Crystals that contain hafnium and their mean nearest-neighbour distance, net spin moment per atom and density

For 6 crystals that contain hafnium, we calculated the mean nearest-neighbour distance, net spin moment per atom and density with PBEsol as implemented in VASP 6.6.1.

```
crystal    structure  mean nearest-neighbour distance (Å)  net moment per atom (μB)  density (g/cm³)
Ca3HfCrO7       I4mm                                 2.04                       0.2            5.113
Ba2HfVS6       P-3m1                                 2.58                       0.0            5.185
HfVSe4            Pc                                 2.45                       0.2            7.030
ZrHfWMoO8         P2                                 2.00                       0.3            7.043
NaHf2FeO6      I-42m                                 2.11                       0.5            7.379
BaHfFe2O6     P4/mmm                                 2.01                       0.4            8.280
```

Of all crystals listed, BaHfFe2O6 has the highest density (8.280 g/cm³), while Ca3HfCrO7 has the lowest density (5.113 g/cm³). A larger net spin moment per atom generally goes with a higher density, although not in every case. A departure from this pattern appears for Ca3HfCrO7 and Ba2HfVS6. The net spin moment per atom is larger for Ca3HfCrO7 (0.2 μB) than for Ba2HfVS6 (0.0 μB), yet the density is lower for Ca3HfCrO7 (5.113 g/cm³) than for Ba2HfVS6 (5.185 g/cm³).